This table covers 16 crystals of space group Pmm2. It shows the band gap and lattice parameter a of each. The values were computed with PBE+D3(BJ), using SIESTA.

| crystal | band gap (eV) | a (Å) |
|---|---|---|
| ZnHgTeSe | 0.0 | 4.3195 |
| CdHgTeSe | 0.0 | 4.5215 |
| GaIn3Sb2As2 | 0.0 | 4.4133 |
| AlGaIn2Sb2As2 | 0.0 | 4.3214 |
| Al4BiSbP2 | 0.2 | 4.1414 |
| GaInAsP | 0.3 | 4.0842 |
| Zn2Cd2GeSnO8 | 0.4 | 3.2378 |
| BaSn2PbO6 | 0.4 | 4.1694 |
| Al3GaSb2As2 | 0.6 | 4.2049 |
| MgHgTeSe | 0.7 | 4.5160 |
| Si3PbC4 | 0.8 | 3.2276 |
| Si3SnC4 | 0.9 | 3.2009 |
| MgZn2CdTe4 | 1.3 | 4.4616 |
| MgZn3Te4 | 1.5 | 4.4073 |
| MgZn3Se4 | 1.7 | 4.0871 |
| MgCdI2Br2 | 2.3 | 4.2151 |

The lattice parameter a does not follow the band gap in any clear way here. The mean lattice parameter a is 3.5360 Å for the 3 crystals that contain tin. It is 4.2247 Å for the others. Of all crystals here, CdHgTeSe has the largest lattice parameter a. Its value is 4.5215 Å. The smallest lattice parameter a is that of Si3SnC4, at 3.2009 Å.